For 6 crystals that contain scandium, the table gives the density and volume per atom as calculated with optB88-vdW. The calculations were run in Quantum ESPRESSO 7.5. Unlike the other columns, the mean atomic mass was not calculated but taken from the formula.

```
crystal             density (g/cm³)  mean atomic mass (u)  volume per atom (Å³)
ScAg (CsCl type)                6.4                    76                19.932
ScGaSb2 (P3m1)                  4.5                    90                32.922
ScAl2InN4 (I-4)                 4.4                    34                12.694
ScN (rock salt)                 4.3                    29                11.403
Sc2AgAsSe2 (I-4m2)              4.3                    72                27.884
MgSc (CsCl type)                2.5                    35                22.785
```

ScGaSb2 has the largest volume per atom in the table, 32.922 Å³, and ScN the smallest, 11.403 Å³. Crystals with a higher mean atomic mass mostly have a larger volume per atom as well. This does not hold for ScAg and Sc2AgAsSe2. Although ScAg has a higher mean atomic mass, 76 u against 72 u, its volume per atom of 19.932 Å³ is smaller than the 27.884 Å³ of Sc2AgAsSe2.